Worked example: longitudinal speed of sound and Debye temperature of crystals of space group P4/nmm

The table holds calculated longitudinal speed of sound and Debye temperature for 9 crystals of space group P4/nmm. The method was PET-OMat-S, and the program was UPET 0.3.1.

| crystal | longitudinal speed of sound (km/s) | elastic Debye temperature (K) |
|---|---|---|
| AgPb | 2.55 | 134.7 |
| PtW | 4.28 | 276.1 |
| Mn2AlCo4Ge | 6.63 | 526.2 |
| LaCoNiGe2 | 4.54 | 299.2 |
| BaClF | 3.84 | 233.5 |
| NaCdSb | 2.70 | 145.4 |
| LiMnAs | 4.68 | 356.2 |
| Cr4AlGa | 5.80 | 518.5 |
| Ti2NiCu | 5.83 | 431.6 |

Crystals with a higher Debye temperature mostly have a higher longitudinal speed of sound as well. The trend has exceptions. One is Cr4AlGa. Its Debye temperature is 518.5 K, above the 431.6 K of Ti2NiCu. But its longitudinal speed of sound, 5.80 km/s, is lower than the 5.83 km/s of Ti2NiCu. The Debye temperature ranges from 134.7 K for AgPb to 526.2 K for Mn2AlCo4Ge.